### Density, lattice parameter a and lattice parameter b of crystals of space group Fmm2 that contain sulfur

For 11 crystals of space group Fmm2 that contain sulfur we calculated the density, lattice parameter a and lattice parameter b with r2SCAN, using the unnamed plane-wave code. The results are collected in the table below.

| crystal | density (g/cm³) | a (Å) | b (Å) |
|---|---|---|---|
| Na3PSe2S2 | 2.9 | 9.600 | 10.54 |
| Na3SbSe2S2 | 3.4 | 9.744 | 10.80 |
| K3PSe2S2 | 2.6 | 10.052 | 11.80 |
| Mg2ZnHgTe2S2 | 4.8 | 8.569 | 8.66 |
| MgCu2SiSe2S2 | 4.1 | 7.812 | 7.83 |
| CdCu2SnTe2S2 | 5.5 | 8.376 | 8.36 |
| Li3PSe2S2 | 2.7 | 8.804 | 9.26 |
| CdCu2SnSe2S2 | 5.3 | 8.073 | 8.08 |
| Sn2Se3S | 5.6 | 7.510 | 8.97 |
| ZnAg2GeSe2S2 | 5.2 | 7.628 | 7.87 |
| Pb2Se3S | 7.2 | 7.742 | 9.05 |

In most rows, a higher density is paired with a smaller lattice parameter a. Treat this as a tendency, not a rule. Na3SbSe2S2 and Li3PSe2S2 go against this tendency. The density of Na3SbSe2S2 (3.4 g/cm³) is higher than that of Li3PSe2S2 (2.7 g/cm³), yet its lattice parameter a (9.744 Å) is larger than the lattice parameter a of Li3PSe2S2 (8.804 Å). The series Li3PSe2S2 8.804 Å, Na3PSe2S2 9.600 Å, K3PSe2S2 10.052 Å replaces a single element by the next one down its group, and each replacement raises the lattice parameter a. For the 3 crystals that contain phosphorus, the mean lattice parameter a comes to 9.485 Å. For all others it comes to 8.182 Å.